Crystals of four elements and their minimum direct gap, effective hole mass and effective electron mass

We used CP2K 2026.2 with PBE+D4 to calculate the minimum direct gap, effective hole mass and effective electron mass of 8 crystals of four elements. The table shows the values. We took the structures from earlier relaxations with PBE. The mean atomic mass needs no calculation. It follows from the formula.

```
crystal            mean atomic mass (u)  minimum direct gap (eV)  hole mass (mₑ)  electron mass (mₑ)
Ga2InAsP2 (Imm2)                     65                      0.4             0.1                0.04
MgCd5Se3S3 (P3m1)                    77                      0.8             0.3                0.11
B4SbAs2P (Pmm2)                      43                      0.8             0.3                0.30
Au2BiSbSe4 (Cc)                     130                      1.0             1.5                0.35
Al2Ga5InP8 (Cm)                      48                      1.2             0.3                0.14
Al2Ga5InN8 (Cm)                      39                      1.6             0.6                0.18
AlGa2InO6 (Cm)                       38                      1.7             5.7                0.23
Al2GaInO6 (Cm)                       33                      2.6             3.5                0.29
```

Al2GaInO6 has the largest minimum direct gap, at 2.6 eV, and Ga2InAsP2 the smallest, at 0.4 eV. Crystals with a larger minimum direct gap mostly have a larger effective hole mass as well.

For Al2Ga5InP8 and Au2BiSbSe4 the order is not as expected. Al2Ga5InP8 has a larger minimum direct gap (1.2 eV against 1.0 eV) and a smaller effective hole mass (0.3 mₑ against 1.5 mₑ). For the 4 crystals that contain aluminium, the mean minimum direct gap is 1.8 eV, against 0.8 eV for the rest.